**Computed density and density of states near the Fermi level for crystals of space group C222**

For 10 crystals of space group C222, we calculated the density and density of states near the Fermi level with PBE, using VASP 6.6.1, and the results are collected in the table below.

| crystal | density (g/cm³) | DOS within 0.2 eV of the Fermi level (states/eV per atom) |
|---|---|---|
| V2WGe6 | 8.844 | 0.5 |
| Hg3Te2Se | 8.343 | 0.0 |
| Ta2WSi6 | 9.205 | 0.3 |
| Ta2MoSi6 | 8.075 | 0.3 |
| Zr2CrSi6 | 4.905 | 0.3 |
| Ta2WGe6 | 11.241 | 0.3 |
| HfV2O6 | 3.355 | 0.2 |
| Ti2NbGe6 | 7.102 | 0.4 |
| Ta2NbAl6 | 6.722 | 0.7 |
| NbMo2Ge6 | 8.438 | 0.4 |

The highest density of states near the Fermi level in the table belongs to Ta2NbAl6 (0.7 states/eV per atom), and the lowest belongs to Hg3Te2Se (0.0 states/eV per atom). Across these crystals, knowing the density of states near the Fermi level says little about the density.